We calculated the densities of states at the Fermi level of 6 crystals that contain nitrogen with r2SCAN, using the unnamed plane-wave code. The results are summarized in the table. Structural relaxation was done beforehand, with PBEsol. The mean atomic mass in the table follows from the chemical formula alone.

```
crystal	structure	mean atomic mass (u)	DOS at the Fermi level (states/eV per atom)
Cr2MoCN2	Amm2	40	0.6
CrMoCN	P3m1	43	0.6
Mn4Co4CN	P4/mmm	48	0.7
Fe4Co4CN	P4/mmm	49	0.7
Co4Ni4CN	P4/mmm	50	0.9
InBSbN	P3m1	65	0.1
```

The density of states at the Fermi level is highest for Co4Ni4CN and lowest for InBSbN, with values of 0.9 states/eV per atom and 0.1 states/eV per atom. In this table, the mean atomic mass and the density of states at the Fermi level show no clear relation to each other. Taking only the 3 crystals that contain cobalt, the density of states at the Fermi level averages 0.8 states/eV per atom. The remaining crystals average 0.4 states/eV per atom.